This file holds longitudinal speed of sound and elastic constant C12 for 7 crystals that contain silicon. The values come from PET-OMat-S calculations run in UPET 0.3.1.

| crystal | structure | longitudinal speed of sound (km/s) | C12 (GPa) |
|---|---|---|---|
| Mo6Si2Ge | P-62m | 6.0 | 217.6 |
| NiSi | P2_13 | 6.1 | 160.3 |
| Mg2SiGeO6 | R3 | 8.6 | 131.6 |
| Zn4Ni5Si | P4/mmm | 5.3 | 102.7 |
| Mn4Co2SiSn | P-4m2 | 6.1 | 88.2 |
| Mg4TiSiO8 | P3m1 | 7.4 | 75.6 |
| Si5Sn3 | P-43m | 5.3 | 42.3 |

Among these crystals, the elastic constant C12 of Mo6Si2Ge is highest, at 217.6 GPa. The elastic constant C12 of Si5Sn3 is lowest, at 42.3 GPa. The longitudinal speed of sound does not follow the elastic constant C12 in any clear way in these data.